The table below lists the formation energy and Poisson's ratio of 8 crystals of three elements, all calculated with SOGGA in VASP.

| crystal | formation energy (eV/atom) | Poisson's ratio |
|---|---|---|
| GaAgSe2 (I-42d) | -0.38 | 0.372 |
| MgBe3Se4 (P-43m) | -0.77 | 0.295 |
| Lu4SeS3 (Pm-3m) | -1.84 | 0.325 |
| Mg3BeSe4 (P-43m) | -0.99 | 0.344 |
| CaCuBi (half-Heusler) | -0.46 | 0.239 |
| YAl3O6 (R3) | -3.13 | 0.271 |
| W2S5O (I4/mmm) | -0.30 | 0.334 |
| LaScO3 (P-6m2) | -3.22 | 0.354 |

The highest Poisson's ratio belongs to GaAgSe2 (0.372). The lowest Poisson's ratio belongs to CaCuBi (0.239). Sorting by Poisson's ratio leaves the formation energy without a clear pattern.